Density of states near the Fermi level, outward shift of the neighbours and maximum shift of a host atom of point defects in crystals that contain germanium

The calculations cover 12 point defects in crystals that contain germanium. They were run with PBE in VASP. The table collects the resulting density of states near the Fermi level, outward shift of the neighbours and maximum shift of a host atom.

| crystal | crystal structure | defect | DOS within 0.4 eV of the Fermi level (states/eV per atom) | mean outward shift of neighbours (Å) | max. shift of a host atom (Å) |
|---|---|---|---|---|---|
| Ti3TaSi2Ge2 | Pmmm | Ti-on-Ta antisite, cell of 32 atoms | 0.619 | −0.009 | 0.033 |
| Pt4SiGe | Cmmm | Ge vacancy, cell of 23 atoms | 0.349 | −0.086 | 0.088 |
| Ti2SiGe | Pmmm | Ge vacancy, cell of 31 atoms | 0.752 | −0.042 | 0.093 |
| Ni6SiGe | P4/mmm | Ge-on-Ni antisite (next to 8 Ni and 4 Si), cell of 32 atoms | 0.565 | 0.028 | 0.158 |
| Mg5Ge | R32 | Mg vacancy (next to 3 Ge and 9 Mg), cell of 23 atoms | 0.429 | −0.028 | 0.162 |
| LiGeB4 | Pmmm | B vacancy (site 2 of 2), cell of 23 atoms | 0.219 | 0.242 | 0.264 |
| Si2Ge3C | P3m1 | C-on-Si antisite (site 1 of 2), cell of 24 atoms | 0.126 | −0.274 | 0.292 |
| Si2GeC | P3m1 | Ge-on-Si antisite (3-fold site), cell of 36 atoms | 0.172 | 0.389 | 0.390 |
| Si4GeSn2C5 | Pm | Si vacancy (site 4 of 4), cell of 23 atoms | 0.223 | 0.280 | 0.390 |
| CaBe2Ge2 | P4/nmm | Ca-on-Ge antisite (5-fold site), cell of 30 atoms | 0.220 | 0.495 | 0.638 |
| Si2Ge2SnC | Imm2 | Si vacancy (next to 4 Ge), cell of 29 atoms | 0.204 | −0.498 | 0.652 |
| Si5Ge2C3 | R3m | C vacancy (site 3 of 3), cell of 29 atoms | 0.220 | −0.257 | 1.335 |

The Ge vacancy in Ti2SiGe has the highest density of states near the Fermi level here, 0.752 states/eV per atom. The C-on-Si antisite in Si2Ge3C has the lowest, 0.126 states/eV per atom. A higher density of states near the Fermi level usually means a smaller maximum shift of a host atom in this table. The link is a tendency, not an exact one.

An exception appears with the C vacancy in Si5Ge2C3 and the C-on-Si antisite in Si2Ge3C. Of the two, the C vacancy in Si5Ge2C3 has the higher density of states near the Fermi level: 0.220 states/eV per atom versus 0.126 states/eV per atom. Its maximum shift of a host atom, however, is larger: 1.335 Å versus 0.292 Å. Likewise, compare the Si vacancy in Si4GeSn2C5 with the B vacancy in LiGeB4. The density of states near the Fermi level of the Si vacancy in Si4GeSn2C5 is 0.223 states/eV per atom, and that of the B vacancy in LiGeB4 is 0.219 states/eV per atom. The higher density of states near the Fermi level belongs to the Si vacancy in Si4GeSn2C5. The maximum shift of a host atom of the Si vacancy in Si4GeSn2C5 is nevertheless larger, with 0.390 Å against 0.264 Å. The 5 crystals that contain carbon have a mean density of states near the Fermi level of 0.189 states/eV per atom. The others have a mean of 0.450 states/eV per atom.